I run PET-MAD-S 1.6 calculations in UPET 0.3.1 for 13 crystals of space group I-4m2 that contain carbon, and the table shows the resulting volume per atom and density. The mean atomic mass is taken from the formula, not from the calculations.

| crystal | volume per atom (Å³) | mean atomic mass (u) | density (g/cm³) |
|---|---|---|---|
| Ti4CN2 | 10.986 | 33.07 | 5.00 |
| V3W2C5 | 12.009 | 58.06 | 8.03 |
| Nb4CN2 | 12.253 | 58.81 | 7.97 |
| Si5Ge2C3 | 13.796 | 32.17 | 3.87 |
| W4CS | 13.865 | 129.91 | 15.56 |
| Zr2Hf2CN2 | 13.892 | 82.78 | 9.89 |
| Zr4CN2 | 14.240 | 57.85 | 6.75 |
| Ti4CS | 15.179 | 39.26 | 4.29 |
| Si2GeSnC2 | 15.275 | 45.26 | 4.92 |
| Si4C | 15.639 | 24.87 | 2.64 |
| Si12GeC3 | 16.090 | 27.86 | 2.87 |
| Ge5C | 18.765 | 62.53 | 5.53 |
| GeSn3C2 | 19.649 | 75.46 | 6.38 |

Of all the crystals here, W4CS comes out with the highest density (15.56 g/cm³), while Si4C has the lowest (2.64 g/cm³). The density and the mean atomic mass mostly go together. A higher density usually comes with a higher mean atomic mass.

Against this tendency, V3W2C5 has a higher density than GeSn3C2 (8.03 g/cm³ against 6.38 g/cm³) and yet a lower mean atomic mass (58.06 u against 75.46 u). The lower density of GeSn3C2 comes from the room its atoms take up. They occupy 19.649 Å³ each, while those of V3W2C5 occupy 12.009 Å³, and this more than offsets the heavier atoms of GeSn3C2. The crystals that contain silicon (4 of them) have a mean density of 3.58 g/cm³, the others one of 7.71 g/cm³.